## Crystals of space group P4_2/mmc: maximum atomic spin moments

The calculations used PBE+U as implemented in VASP. They were carried out for 6 crystals of space group P4_2/mmc. The table gives the resulting maximum atomic spin moments. The mean atomic mass was taken from the formula. The calculations do not affect it.

```
crystal   mean atomic mass (u)  max. spin moment of an atom (μB)
GdAu4Ge2                155.77                              6.91
GdAu4Si2                143.04                              6.90
EuAu4Si2                142.29                              6.71
EuB2C2                   39.52                              6.67
FeO                      35.92                              3.77
MnO                      35.47                              4.56
```

No crystal in the table exceeds the maximum atomic spin moment of GdAu4Ge2, which is 6.91 μB. None falls below that of FeO, which is 3.77 μB. Crystals with a larger maximum atomic spin moment mostly have a higher mean atomic mass as well. Compare MnO with FeO. MnO has the larger maximum atomic spin moment of the two, 4.56 μB against 3.77 μB. Its mean atomic mass is still lower, 35.47 u against 35.92 u. This pair is an exception.